## Crystals that contain gallium: estimated Vickers hardness, heat capacity at 300 K and elastic constant C33

The table lists the estimated Vickers hardness, heat capacity at 300 K and elastic constant C33 of 14 crystals that contain gallium, calculated with PBEsol in VASP. It is not established by these calculations that all listed crystals can be synthesised, and some of them exist only as models.

| crystal | structure | estimated Vickers hardness (GPa) | isobaric heat capacity at 300 K (J/(K·mol of atoms)) | C33 (GPa) |
|---|---|---|---|---|
| Ga2SbAs | R3m | 5.2 | 23.7 | 120.7 |
| Ga2PN | P3m1 | 8.6 | 20.8 | 254.2 |
| Ga3Sb2As | I-4m2 | 5.0 | 23.8 | 86.6 |
| GaAlAs2 | P-4m2 | 6.2 | 22.7 | 108.0 |
| Ga2SbP | I-42d | 6.2 | 23.0 | 102.4 |
| Ga2PN | P-4m2 | 10.0 | 20.6 | 173.2 |
| Ga2BAs3 | P3m1 | 7.9 | 22.1 | 192.1 |
| Al2GaN3 | I-4m2 | 17.3 | 16.1 | 277.1 |
| GaB2SbAs2 | I-4m2 | 11.0 | 20.3 | 183.1 |
| GaIn2Sb3 | I-4m2 | 3.4 | 24.2 | 66.1 |
| AlGa2SbP2 | I-4m2 | 6.2 | 22.3 | 107.0 |
| GaAlSb2 | P-4m2 | 4.5 | 23.3 | 80.8 |
| AlGa2InAs4 | P-42m | 5.5 | 23.2 | 101.7 |
| Ga3InAs4 | P-4m2 | 5.6 | 23.5 | 97.1 |

A higher estimated Vickers hardness is mostly accompanied by a higher elastic constant C33. Ga2SbP deviates from this trend: its estimated Vickers hardness (6.2 GPa) exceeds that of Ga2SbAs (5.2 GPa), yet its elastic constant C33 (102.4 GPa) is lower than that of Ga2SbAs (120.7 GPa). For the subset of 3 crystals that contain nitrogen, the mean elastic constant C33 is 234.8 GPa. For the remaining crystals it is 113.2 GPa.